## Computed substitution energy and change in volume per atom of point defects in crystals that contain tantalum

The following table holds the substitution energy and change in volume per atom of 9 point defects in crystals that contain tantalum. All values come from calculations with PBE in GPAW.

| crystal | crystal structure | defect | substitution energy (eV) | change in volume (%) |
|---|---|---|---|---|
| TaCu3S4 | P-43m | Sb-doped, cell of 32 atoms | 2.31 | 1.4 |
| TaAs | I4_1md | Sn-doped, cell of 36 atoms | 2.23 | 1.1 |
| Ta3Ga2 | P4/mbm | Al-doped, cell of 30 atoms | 0.08 | 0.1 |
| TaNb2AsP2 | Cm | S-doped, cell of 36 atoms | -0.03 | -0.2 |
| ScTa2AlO8 | Imm2 | P-doped, cell of 36 atoms | 8.34 | 3.0 |
| TiTa2WSi4 | Pmm2 | Mo-doped, cell of 32 atoms | -0.05 | -0.4 |
| Li2TaNbS6 | Pmc2_1 | W-doped, cell of 40 atoms | 1.79 | -0.9 |
| TaSi3C4 | P3m1 | V-doped, cell of 32 atoms | -0.26 | -1.4 |
| TaNb2C3 | P-3m1 | Pb-doped, cell of 24 atoms | 7.74 | 3.5 |

- Among the crystals, P-doped ScTa2AlO8 reaches the highest substitution energy with 8.34 eV, while V-doped TaSi3C4 shows the lowest substitution energy with -0.26 eV.
- Crystals with a larger change in volume per atom mostly have a higher substitution energy as well.
- A case that does not fit is the comparison of S-doped TaNb2AsP2 (change in volume per atom -0.2 %, substitution energy -0.03 eV) with W-doped Li2TaNbS6 (change in volume per atom -0.9 %, substitution energy 1.79 eV), where the larger change in volume per atom is accompanied by a lower substitution energy.

The defect energies refer to neutral defects, with atoms exchanged with the pure elements.